## Computed volume per atom and maximum atomic spin moment for crystals that contain oxygen

The table below gives the volume per atom and maximum atomic spin moment of 14 crystals that contain oxygen. All values were obtained from PBE+U calculations carried out in VASP 6.6.1. Calculations of this kind do not show whether all of these crystals can be made, and some of them exist only on paper.

```
crystal,structure,volume per atom (Å³),max. spin moment of an atom (μB)
Sr5Ta2V2O15,P-3m1,12.98,0.00
NaNi2SbO4,P4/nmm,15.23,1.78
Sr2LuV2O7,I4mm,12.79,1.80
La3NiPbO8,Cmcm,15.57,2.04
SrCr4O9,Pmmn,11.79,2.25
SrCr2Si2O8,P-3c1,15.07,2.88
Na2Cr3GaO8,C2/c,11.56,2.98
RbLi2CrO3,Cmcm,13.31,3.04
Li3MnNi3O8,C2/m,9.30,3.12
MnI2O7,Cmcm,14.55,3.15
MnWBi3O9,P2_1,13.98,3.88
SrYFe2O5,I4/mmm,13.07,4.13
Cr5AlFe6O16,Cm,11.03,4.28
V2MnCu2O8,P-1,14.21,4.51
```

La3NiPbO8 shows the largest volume per atom (15.57 Å³) and Li3MnNi3O8 the smallest (9.30 Å³). The maximum atomic spin moment gives no useful indication of the volume per atom for the crystals listed here. Li3MnNi3O8 and MnI2O7 are almost indistinguishable in maximum atomic spin moment (3.12 μB against 3.15 μB), yet their volume per atom differs substantially, being 9.30 Å³ for Li3MnNi3O8 and 14.55 Å³ for MnI2O7.